Films with (010) faces that contain arsenic and their calculated electron affinity, band gap, mean nearest-neighbour distance and ionisation energy

This table gathers calculated values of the electron affinity, band gap, mean nearest-neighbour distance and ionisation energy for 7 films with (010) faces that contain arsenic. All of them come from r2SCAN calculations run in VASP.

| crystal | crystal structure | film | electron affinity (eV) | band gap (eV) | mean nearest-neighbour distance (Å) | ionisation energy (eV) |
|---|---|---|---|---|---|---|
| AlGa2Sb2As(010) | Imm2 | 8.6 Å | 3.94 | 0.94 | 2.548 | 4.9 |
| Ga4Sb3As(010) | Cm | 10.6 Å | 4.04 | 0.76 | 2.543 | 4.8 |
| AlIn2As2P(010) | Imm2 | 18.7 Å | 3.89 | 1.31 | 2.488 | 5.2 |
| Ga2InAs3(010) | Cmc2_1 | 10.6 Å | 3.95 | 1.17 | 2.455 | 5.1 |
| GaIn2SbAs2(010) | Cm | 6.4 Å | 4.44 | 0.55 | 2.556 | 5.0 |
| AlGa2As3(010) | Cmc2_1 | 6.9 Å | 3.70 | 1.66 | 2.401 | 5.4 |
| AlGa3As3P(010) | Cm | 7.9 Å | 4.02 | 1.40 | 2.386 | 5.4 |

The largest electron affinity in this set belongs to GaIn2SbAs2(010) (4.44 eV), and the smallest electron affinity belongs to AlGa2As3(010) (3.70 eV). Across the table, crystals with a larger band gap mostly have a smaller electron affinity, although the link is not strict. One exception is AlGa3As3P(010) compared with AlGa2Sb2As(010). Although the band gap of AlGa3As3P(010) is larger, at 1.40 eV against 0.94 eV, its electron affinity of 4.02 eV is larger than the 3.94 eV of AlGa2Sb2As(010). Averaged over the 4 crystals that contain aluminium, the electron affinity is 3.89 eV. For the rest of the table the mean is 4.14 eV.